### Calculated band gap, ionisation energy and electron affinity for films with (11-20) faces that contain tellurium

Below are 10 films with (11-20) faces that contain tellurium. Their band gap, ionisation energy and electron affinity come from r2SCAN+rVV10 calculations carried out in the unnamed plane-wave code.

\begin{tabular}{lrrrrr}
\hline
crystal & crystal structure & film & band gap (eV) & ionisation energy (eV) & electron affinity (eV) \\
\hline
ZnInAsTe(11-20) & R3m & 6.4 Å & 0.99 & 5.3 & 4.272 \\
Zn4TeSe2S(11-20) & P3m1 & 10.0 Å & 2.15 & 5.6 & 3.464 \\
ZnTe(11-20) & P6\_422 & 11.4 Å & 0.73 & 5.0 & 4.301 \\
Sc2Tl5Bi3Te10(11-20) & – & 11 Å, Sc at the surface & 0.70 & 4.8 & 4.069 \\
Pb5Te3Se2(11-20) & R-3m & 6.7 Å & 0.22 & 4.5 & 4.329 \\
HgZnTe2(11-20) & R3m & 6.8 Å & 1.39 & 5.3 & 3.876 \\
MgZn2Te3(11-20) & P3m1 & 6.7 Å & 2.11 & 5.6 & 3.491 \\
Lu2Tl5Bi3Te10(11-20) & – & 11 Å, Lu at the surface & 0.65 & 4.6 & 3.994 \\
CdPbTe2(11-20) & R-3m & 4.5 Å & 1.30 & 5.2 & 3.854 \\
BeCdTeSe(11-20) & P3m1 & 12.5 Å & 2.05 & 5.7 & 3.692 \\
\hline
\end{tabular}

Crystals with a larger band gap mostly have a higher ionisation energy as well. The tendency does not hold for Zn4TeSe2S(11-20) and BeCdTeSe(11-20). Although Zn4TeSe2S(11-20) has the larger band gap, 2.15 eV compared with 2.05 eV, its ionisation energy of 5.6 eV is lower than the 5.7 eV of BeCdTeSe(11-20).